Calculated Debye temperature and lattice parameter c of crystals of space group Cmmm that contain oxygen

Below are Debye temperature and lattice parameter c of 8 crystals of space group Cmmm that contain oxygen, all computed with PBE using CP2K.

```
crystal     elastic Debye temperature (K)  c (Å)
HfSnO4                              483.5   3.24
HfGeO4                              557.5   3.08
W2MoO9                              595.4   3.82
BaCa2Ti3O9                          606.8   3.94
HfSiO4                              647.3   2.97
TiGeO4                              730.7   2.93
SiGeO4                              875.0   2.81
TiSiO4                              915.1   2.81
```

Broadly, a crystal with a larger lattice parameter c has a lower Debye temperature. This does not hold for BaCa2Ti3O9 and HfSnO4. Although BaCa2Ti3O9 has the larger lattice parameter c (3.94 Å against 3.24 Å), its Debye temperature of 606.8 K is higher than the 483.5 K of HfSnO4. The Debye temperature drops steadily down the group (HfSiO4 647.3 K, HfGeO4 557.5 K, HfSnO4 483.5 K).